Calculated elastic constant C44, effective hole mass and Debye temperature of crystals that contain tantalum

The table below gives the elastic constant C44, effective hole mass and Debye temperature of 8 crystals that contain tantalum, which I calculated with PBEsol in VASP. Note on the table: the mean atomic mass is taken from the formula and is not a calculated quantity.

```
crystal        structure  mean atomic mass (u)  C44 (GPa)  hole mass (mₑ)  elastic Debye temperature (K)
TaRuP       half-Heusler                104.33      90.26             0.6                            342
LiTaO2          P6_3/mmc                 54.97      65.61             0.6                            539
TaIrSi      half-Heusler                133.75     111.04             0.7                            341
TaGaC2            P6_3mc                 68.67      40.30             1.0                            381
LaTaSiGeO8         I-4m2                 45.71      65.81             1.2                            502
TaIrSn      half-Heusler                163.96      86.63             0.7                            298
Li2TaBiO6             R3                 49.98      94.81             2.1                            488
TaAu3S4            P-43m                112.51      15.12             0.5                            190
```

At the top end of Debye temperature is LiTaO2 with 539 K. At the bottom end is TaAu3S4 with 190 K. As a rule, a higher mean atomic mass goes with a lower Debye temperature here, with some exceptions. The tendency does not hold for LiTaO2 and LaTaSiGeO8. Although LiTaO2 has the higher mean atomic mass, 54.97 u compared with 45.71 u, its Debye temperature of 539 K is higher than the 502 K of LaTaSiGeO8. Averaged over the 3 crystals that contain oxygen, the Debye temperature is 510 K. For the rest it is 310 K.